## The maximum zone-centre phonon frequency without LO shift, minimum direct gap and minimum optical phonon frequency of crystals that contain aluminium

The maximum zone-centre phonon frequency without LO shift, minimum direct gap and minimum optical phonon frequency of 8 crystals that contain aluminium are given in the table below. None of these values is measured: each was calculated with SG4 in VASP 6.6.1.

```
crystal       structure  max. phonon at Γ, no LO shift (cm⁻¹)  minimum direct gap (eV)  min. optical phonon at Γ (cm⁻¹)
AlAgO2             R-3m                                692.18                     2.84                               96
AlCuTe2          Pmn2_1                                347.32                     0.29                               40
Al4GaAs3N2        I-4m2                                512.82                     1.03                               59
LaAlO3             R-3c                                755.91                     3.94                               23
Al2SbAs             R3m                                358.52                     0.39                               53
Al4GaSb2As3       I-4m2                                361.22                     0.58                               43
AlAuSeS      I2_12_12_1                                414.02                     0.78                              -42
Al4GaAs3P2        I-4m2                                428.53                     1.37                               70
```

In most cases a higher maximum zone-centre phonon frequency without LO shift goes with a larger minimum direct gap. Al4GaAs3N2 goes against this. Its maximum zone-centre phonon frequency without LO shift is higher than that of Al4GaAs3P2 (512.82 cm⁻¹ against 428.53 cm⁻¹), yet its minimum direct gap is smaller (1.03 eV against 1.37 eV). The mean minimum direct gap is 0.84 eV for the 4 crystals that contain arsenic and 1.96 eV for all the others. The minimum direct gap ranges from 0.29 eV for AlCuTe2 up to 3.94 eV for LaAlO3. It should be pointed out that the negative frequencies in the table are imaginary frequencies written with a minus sign. Their presence means the structure is not stable as it stands.